Below are volume per atom, band gap and density of 10 crystals that contain carbon. None of the values is measured. They were computed in the unnamed code with r2SCAN+D3(BJ). The mean atomic mass column needs no calculation. The formula alone fixes it.

<table>
<tr><th>crystal</th><th>structure</th><th>volume per atom (Å³)</th><th>mean atomic mass (u)</th><th>band gap (eV)</th><th>density (g/cm³)</th></tr>
<tr><td>H4CN2O</td><td>Pnma</td><td>7.90</td><td>8</td><td>5.81</td><td>1.57</td></tr>
<tr><td>H4CN2O</td><td>P-42_1m</td><td>8.75</td><td>8</td><td>5.63</td><td>1.42</td></tr>
<tr><td>ZnH6C2</td><td>P2_1/c</td><td>9.26</td><td>11</td><td>4.71</td><td>1.90</td></tr>
<tr><td>H4CSN2</td><td>Pnma</td><td>10.45</td><td>10</td><td>3.68</td><td>1.51</td></tr>
<tr><td>H3C8N2O2</td><td>P2_1</td><td>10.54</td><td>11</td><td>1.48</td><td>1.67</td></tr>
<tr><td>H4CSN2</td><td>Pmc2_1</td><td>10.57</td><td>10</td><td>3.68</td><td>1.50</td></tr>
<tr><td>Sc4CN3</td><td>Pm-3m</td><td>11.57</td><td>29</td><td>0.00</td><td>4.19</td></tr>
<tr><td>SiH22C16Br6N2F2</td><td>P-1</td><td>11.81</td><td>16</td><td>2.81</td><td>2.26</td></tr>
<tr><td>Ti3GeC2</td><td>P6_3/mmc</td><td>12.08</td><td>40</td><td>0.00</td><td>5.50</td></tr>
<tr><td>CS2</td><td>Pnma</td><td>25.96</td><td>25</td><td>3.09</td><td>1.62</td></tr>
</table>

Sorting by mean atomic mass roughly reverses the order by band gap. The crystals with a higher mean atomic mass mostly show a smaller band gap. CS2 and H3C8N2O2 form an exception. CS2 has a higher mean atomic mass (25 u against 11 u). Its band gap is larger all the same (3.09 eV against 1.48 eV). Split the table by whether the crystals contain hydrogen. The 7 that do average 3.97 eV in band gap. The rest average 1.03 eV.